### Computed density of states near the Fermi level, defect formation energy and outward shift of the neighbours for point defects in crystals that contain sodium

For 7 point defects in crystals that contain sodium, the density of states near the Fermi level, defect formation energy and outward shift of the neighbours were calculated with r2SCAN using VASP 6.6.1, and the results are collected in the table below.

\begin{tabular}{lrrrrr}
\hline
crystal & crystal structure & defect & DOS within 0.4 eV of the Fermi level (states/eV per atom) & defect formation energy (eV) & mean outward shift of neighbours (Å) \\
\hline
Na2H & CdI2 type & Na vacancy, cell of 26 atoms & 0.2 & 0.068 & 0.2 \\
Na2CdPb & F-43m & Cd-on-Pb antisite, cell of 32 atoms & 0.2 & 0.320 & -0.1 \\
NaAlSi & P4/nmm & Na-on-Al antisite, cell of 24 atoms & 0.2 & 1.618 & 0.1 \\
NaAu2 & cubic Laves & Na-on-Au antisite, cell of 24 atoms & 0.2 & -0.206 & 0.0 \\
Na3InO2 & Pmmm & Na vacancy (12-fold site), cell of 23 atoms & 0.3 & 1.740 & 0.1 \\
NaCu4S4 & P-3m1 & Na vacancy, cell of 35 atoms & 0.3 & 2.043 & 0.0 \\
Na2Li4HgPb & P4/mmm & Na-on-Pb antisite, cell of 32 atoms & 0.4 & 1.767 & 0.2 \\
\hline
\end{tabular}

Among these crystals, the defect formation energy is highest for the Na vacancy in NaCu4S4 (2.043 eV) and lowest for the Na-on-Au antisite in NaAu2 (−0.206 eV). Crystals with a higher density of states near the Fermi level tend to have a higher defect formation energy as well, although the relation is not strict. Compared with the Na vacancy in NaCu4S4, the Na-on-Pb antisite in Na2Li4HgPb has the higher density of states near the Fermi level (0.4 states/eV per atom against 0.3 states/eV per atom) and nevertheless the lower defect formation energy (1.767 eV against 2.043 eV), contrary to the tendency. Energies are reported for neutral defects, the atoms being exchanged with the pure elements.